### Longitudinal speed of sound, basal-plane Drude plasma energy and product of resistivity and mean free path across a set of crystals of space group P3m1 that contain ruthenium

For this report, 9 crystals of space group P3m1 that contain ruthenium were studied. Their longitudinal speed of sound, basal-plane Drude plasma energy and product of resistivity and mean free path, as calculated with r2SCAN in the unnamed plane-wave code, are shown in the table.

```
crystal   longitudinal speed of sound (km/s)  basal-plane Drude plasma energy (eV)  resistivity × mean free path (×10⁻¹⁶ Ω m²)
AgRhRu2                                  5.5                                 7.595                                       6.011
CuPtIrRu                                 4.9                                 7.052                                       6.221
Cu2AgRu                                  4.9                                 6.847                                       7.357
CuAgRu                                   4.9                                 6.834                                       7.274
CuAgIrRu                                 4.8                                 6.822                                       7.303
NiCuRu                                   5.9                                 6.617                                       6.199
AgRh2Ru                                  5.2                                 6.483                                       6.527
AgPt2Ru                                  4.4                                 5.922                                       7.756
HfRuN                                    4.9                                 3.819                                      10.074
```

Looking at the longitudinal speed of sound, the two ends of the range are NiCuRu with 5.9 km/s and AgPt2Ru with 4.4 km/s. In most cases, a crystal with a higher longitudinal speed of sound has a smaller product of resistivity and mean free path. HfRuN and CuAgIrRu go against this tendency. HfRuN has the higher longitudinal speed of sound of the two (4.9 km/s against 4.8 km/s), but its product of resistivity and mean free path (10.074 ×10⁻¹⁶ Ω m²) is larger than that of CuAgIrRu (7.303 ×10⁻¹⁶ Ω m²).